## Results for crystals of two elements: minimum direct gaps

For 12 crystals of two elements, the table gives the minimum direct gaps as we calculate them with PBEsol, using VASP 6.6.1. We relax the crystal structures with PBE before these calculations. We add the mean atomic mass from the formula. It is not a result of the calculations.

```
crystal          minimum direct gap (eV)  mean atomic mass (u)
Si2Ge (C2/m)                       0.287                  42.9
Si3Ge (P3m1)                       0.555                  39.2
Si3Ge (Pm)                         0.556                  39.2
SiGe (R-3m)                        0.755                  50.4
SiGe (Cm)                          0.930                  50.4
RuTe2 (Pnnm)                       1.023                 118.8
Ga2S3 (Cc)                         1.502                  47.1
GeSe2 (I-42d)                      1.602                  76.9
TiO2 (Pbca)                        2.312                  26.6
HfO2 (P4_2/mnm)                    3.729                  70.2
ZrO2 (P4_2/nmc)                    4.069                  41.1
Si3N4 (P6_3/m)                     4.308                  20.0
```

In this table, mean atomic mass and minimum direct gap show no clear relation.